This table holds calculated shear modulus and density for 6 crystals of space group Pmm2 that contain lead. The method was MACE-MPA-0, run in MACE.

| crystal | shear modulus (GPa) | density (g/cm³) |
|---|---|---|
| BaZr2PbO6 | 65 | 6.7 |
| ZrTiPb2O6 | 24 | 7.3 |
| Ba10Al10InPb | 17 | 4.5 |
| Ge4SnPb3 | 13 | 6.8 |
| Si2Ge3SnPbC | 10 | 5.7 |
| Zn3Ni3Pb2 | 10 | 9.5 |

The density ranges from 4.5 g/cm³ for Ba10Al10InPb to 9.5 g/cm³ for Zn3Ni3Pb2. There is no clear link between shear modulus and density in this table.